Below are the ionisation energy and band gap of 8 films that contain silicon. These were computed, not measured. We used HSE06@PBE as run in GPAW. We did not relax the structures here. That had been done earlier with LDA.

| crystal | crystal structure | film | ionisation energy (eV) | band gap (eV) |
|---|---|---|---|---|
| Si2Ge3Sn(010) | Imm2 | 12.0 Å, H-capped | 4.46 | 1.2 |
| SiGe3(10-10) | P6_3mc | 10.2 Å, H-capped | 4.76 | 1.5 |
| SiPbO4(100) | Pmn2_1 | 6.0 Å | 8.82 | 1.8 |
| LiSi2N3(110) | Cmc2_1 | 13.7 Å | 6.44 | 5.1 |
| Si2N2O(110) | Cmc2_1 | 18.7 Å | 7.67 | 5.3 |
| SiO2(001) | P4_12_12 | 5.1 Å | 9.04 | 5.3 |
| MgSiO3(11-20) | R-3 | 7.1 Å | 7.99 | 5.4 |
| ZrSiO4(110) | I4_1/amd | 9.3 Å | 9.07 | 6.5 |

- ZrSiO4(110) had the largest band gap in the table, 6.5 eV. Si2Ge3Sn(010) had the smallest, 1.2 eV.
- Ionisation energy and band gap tended to rise together. A higher ionisation energy usually came with a larger band gap.
- An exception appeared with SiPbO4(100). Its ionisation energy of 8.82 eV exceeded the 7.67 eV of Si2N2O(110). Its band gap of 1.8 eV was nonetheless smaller than that of Si2N2O(110), which was 5.3 eV.
- The mean band gap was 4.9 eV for the 5 crystals that contain oxygen. It was 2.6 eV for all other crystals.